For 12 crystals that contain aluminium, the following table gives the minimum direct gaps. These values come from calculations with r2SCAN, carried out in VASP. Before these calculations, the crystal structures had been relaxed with a different method, namely PBEsol. The mean atomic mass given in the table is not a result of the calculations but follows directly from the chemical formula.

| crystal | minimum direct gap (eV) | mean atomic mass (u) |
|---|---|---|
| AlGaInSb3 (Cm) | 0.505 | 96.13 |
| AlInSbAs (P3m1) | 0.362 | 84.62 |
| Al2Ga3Sb3P2 (Imm2) | 0.703 | 69.04 |
| GaAl3As4 (Amm2) | 1.530 | 56.29 |
| La2AlGaO6 (P4/mmm) | 4.130 | 47.05 |
| Al3As2P (P3m1) | 2.707 | 43.63 |
| Al5GaP6 (Cm) | 2.284 | 32.54 |
| NbAlSi2O8 (I-4m2) | 4.037 | 25.34 |
| ScAlN2 (Pna2_1) | 3.062 | 24.99 |
| ScAlO3 (R32) | 5.138 | 23.99 |
| MgAl2O4 (spinel) | 6.144 | 20.32 |
| AlBN2 (R-3m) | 3.951 | 16.45 |

The two ends of the table in minimum direct gap are MgAl2O4, with 6.144 eV, and AlInSbAs, with 0.362 eV, the former having the largest minimum direct gap and the latter the smallest minimum direct gap. A general trend links the two properties, in that a larger minimum direct gap usually comes with a lower mean atomic mass.

La2AlGaO6 and ScAlN2 run against this tendency. La2AlGaO6 has the larger minimum direct gap (4.130 eV against 3.062 eV), while its mean atomic mass of 47.05 u is higher than the 24.99 u of ScAlN2. The same reversal appears when ScAlO3 is compared with AlBN2. The minimum direct gap of ScAlO3, 5.138 eV, is larger than that of AlBN2, 3.951 eV, whereas the mean atomic mass of ScAlO3 is higher, at 23.99 u against 16.45 u.